Below are density and mean nearest-neighbour distance for 18 crystals that contain boron. All numbers come from PBE calculations run in Quantum ESPRESSO 7.5.

| crystal | density (g/cm³) | mean nearest-neighbour distance (Å) |
|---|---|---|
| B6P (R-3m) | 2.60 | 1.7665 |
| Mg3B5C (Amm2) | 2.78 | 1.9615 |
| LiCuSi2B2 (P-3m1) | 3.30 | 2.2110 |
| Mg3FeB8 (Cmmm) | 3.32 | 1.9561 |
| YB12 (Fm-3m) | 3.46 | 1.8012 |
| YB6 (Pm-3m) | 3.72 | 1.8256 |
| Y2GaBN4 (Cm) | 3.98 | 1.7529 |
| GaBPN (P3m1) | 4.33 | 1.7854 |
| B3SbP2 (Imm2) | 4.39 | 2.0066 |
| AlB3Sb2P2 (Amm2) | 4.45 | 2.1360 |
| Y3ZrB8 (P6/mmm) | 5.30 | 2.1268 |
| B4Sb3P (P-43m) | 5.54 | 2.1231 |
| YBO3 (R-3c) | 5.77 | 1.8614 |
| B4Sb3As (P-43m) | 5.83 | 2.1908 |
| In2B2AsN3 (Cm) | 5.89 | 1.7563 |
| TaAlB4 (Pmmm) | 7.85 | 1.9604 |
| Mo3B2 (P4/mbm) | 8.96 | 2.1991 |
| TiW2B6 (R-3m) | 10.13 | 1.9470 |

The density and the mean nearest-neighbour distance do not follow each other in any clear way here. Between B6P (2.60 g/cm³) and TiW2B6 (10.13 g/cm³) lies the whole spread of density in this table.